**Table of maximum atomic spin moments for crystals of space group P4/mmm**

We ran SCAN calculations in VASP 6.6.1 for 7 crystals of space group P4/mmm and report their maximum atomic spin moments in the following table. The crystal structures were relaxed beforehand with PBE, a different method from the one used for these values. The mean atomic mass is not a result of the calculations. It follows directly from the formula.

| crystal | mean atomic mass (u) | max. spin moment of an atom (μB) |
|---|---|---|
| FePtIr6 | 176 | 3.2 |
| NiPt | 127 | 1.0 |
| MnIr | 124 | 3.2 |
| MnPd | 81 | 4.1 |
| Zn2CrFe | 60 | 3.7 |
| FeNi | 57 | 2.9 |
| MnAl2Fe | 41 | 3.0 |

At the top of the range in maximum atomic spin moment sits MnPd with 4.1 μB, and at the bottom NiPt with 1.0 μB. For these crystals, knowing the maximum atomic spin moment tells you little about the mean atomic mass.